### Notes on crystals that contain hydrogen: volumes per atom

The following 7 crystals that contain hydrogen were calculated with CHGNet 0.3.0+D3(BJ). The program was the chgnet package. The table shows their volumes per atom. The mean atomic mass depends only on the formula. It is therefore not an outcome of the calculations.

| crystal | volume per atom (Å³) | mean atomic mass (u) |
|---|---|---|
| H2O (I4_1/amd) | 6.27 | 6.0 |
| NaBH4 (F-43m) | 8.84 | 6.3 |
| H4CN2O (P-42_1m) | 8.85 | 7.5 |
| H4NF (P6_3mc) | 9.99 | 6.2 |
| CaH2O2 (P-3m1) | 10.56 | 14.8 |
| HC5SIO (P2_1/c) | 15.34 | 26.2 |
| BaAlGeH (P3m1) | 20.80 | 59.5 |

The volume per atom spans a range from 6.27 Å³ for H2O to 20.80 Å³ for BaAlGeH. On the whole, the volume per atom is larger where the mean atomic mass is higher. This is a tendency, not a law. Compare NaBH4 and H4NF. The mean atomic mass of NaBH4 is higher, at 6.3 u against 6.2 u. Yet its volume per atom is smaller: 8.84 Å³ against 9.99 Å³.